Values of ionisation energy and minimum direct gap for 12 films that contain zinc are given below. They were calculated with GPAW at the HSE06@PBE level. Relaxation of the structures was done earlier with PBEsol, not with the method used here.

| crystal | crystal structure | film | ionisation energy (eV) | minimum direct gap (eV) |
|---|---|---|---|---|
| CaZn2Sb2(0001) | – | 8 Å, Zn at the surface | 5.4 | 0.9 |
| ZnS(11-20) | wurtzite | 11.3 Å | 7.0 | 3.8 |
| MgZn2O3(010) | Imm2 | 14.5 Å | 7.7 | 3.4 |
| SrZnNF(100) | P4/nmm | 5.5 Å | 4.3 | 1.8 |
| MgZn3Se2S2(11-20) | P3m1 | 7.8 Å | 6.7 | 3.5 |
| Zn2HgTe3(11-20) | P3m1 | 6.6 Å | 5.6 | 2.1 |
| K4ZnP2(11-20) | R-3m | 8.4 Å | 3.2 | 0.9 |
| ZnCdTeSe(11-20) | P3m1 | 6.4 Å | 6.1 | 2.7 |
| Na2Zn2S3(010) | P2_1/c | 3.5 Å | 5.6 | 3.6 |
| CdZnS2(11-20) | R3m | 3.9 Å | 6.8 | 3.4 |
| Mg3ZnSnO5(100) | – | 9 Å, Sn at the surface | 6.6 | 2.6 |
| ZnCdSeS(11-20) | R3m | 12.0 Å | 6.3 | 2.4 |

The minimum direct gap and the ionisation energy tend to increase together in this table. Na2Zn2S3(010) and Mg3ZnSnO5(100) go against this tendency. Na2Zn2S3(010) has the larger minimum direct gap of the two (3.6 eV against 2.6 eV). Yet its ionisation energy is lower: 5.6 eV against 6.6 eV.